### Distance to the site's neighbours, change in volume per atom and gap between filled and empty levels of molybdenum-doped crystals that contain oxygen

The table below lists the distance to the site's neighbours, change in volume per atom and gap between filled and empty levels of 9 molybdenum-doped crystals that contain oxygen, all calculated with PBEsol in VASP.

```
crystal    crystal structure                                                             defect  mean distance to neighbours (Å)  change in volume (%)  gap between filled and empty levels (eV)
MgZnW2O8                  P2                                         Mo-doped, cell of 24 atoms                           1.9429                  -0.3                                     2.773
AgReO4                I4_1/a                                         Mo-doped, cell of 24 atoms                           1.7896                  -3.1                                     0.000
SrWO4                 I4_1/a                                         Mo-doped, cell of 24 atoms                           1.7782                  -0.1                                     3.935
WO3                   P4/nmm  Mo-doped, −1% biaxial strain in the (001) plane, cell of 32 atoms                           1.8507                   0.2                                     0.437
Li2NbBiO6                 R3                                         Mo-doped, cell of 40 atoms                           1.9436                  -0.8                                     0.000
Sr2NiWO6                I4/m                                         Mo-doped, cell of 40 atoms                           1.9182                  -0.3                                     0.625
YScTa2O8                  P2                                         Mo-doped, cell of 24 atoms                           1.9848                  -2.2                                     0.216
Li2TaNbO6                 R3                                         Mo-doped, cell of 40 atoms                           1.9574                  -0.4                                     0.000
LiTaO3                  Cmcm                                         Mo-doped, cell of 30 atoms                           1.9219                  -0.3                                     0.998
```

The 4 crystals that contain tungsten have a mean gap between filled and empty levels of 1.943 eV. For the others, the mean is 0.243 eV. In most rows, the gap between filled and empty levels is larger when the change in volume per atom is larger. This is a tendency rather than a strict rule. Compare Mo-doped WO3 and Mo-doped MgZnW2O8. Mo-doped WO3 has the larger change in volume per atom, 0.2 % against -0.3 %. But its gap between filled and empty levels, 0.437 eV, is smaller than the 2.773 eV of Mo-doped MgZnW2O8. Mo-doped Li2TaNbO6 and Mo-doped YScTa2O8 also go against the tendency. The change in volume per atom of Mo-doped Li2TaNbO6 is larger (-0.4 % versus -2.2 %), and still the gap between filled and empty levels of Mo-doped Li2TaNbO6, at 0.000 eV, is smaller than that of Mo-doped YScTa2O8, at 0.216 eV.